Calculated maximum atomic spin moment and maximum gap near the Fermi level of point defects in crystals that contain antimony

We calculate the maximum atomic spin moment and maximum gap near the Fermi level of 6 point defects in crystals that contain antimony with LDA, using CP2K 2026.2, and collect the values in the table below. The crystal structures come from a prior relaxation with PBE+D3(BJ).

```
crystal,crystal structure,defect,max. spin moment of an atom (μB),max. gap near the Fermi level (eV)
ScSb3Te6,R3m,"Te vacancy (site 3 of 6), cell of 29 atoms",0.00,0.216
Sb2Se3,Pnma,12.5% Ti,0.86,0.273
Bi3SbTe4Se2,R3m,"Mn-doped, cell of 30 atoms",4.19,0.355
Sb2SeSI2,Pmn2_1,"Sb vacancy (5-fold site), cell of 23 atoms",0.33,0.622
BiSbBr6,R3,"Si-doped, cell of 32 atoms",0.40,1.089
AgSbBr4,P2/m,"Ag vacancy, cell of 23 atoms",0.19,1.356
```

The maximum atomic spin moment does not follow the maximum gap near the Fermi level in any clear way here. Averaged over the 3 crystals that contain selenium, the maximum gap near the Fermi level is 0.417 eV, compared with 0.887 eV for the rest.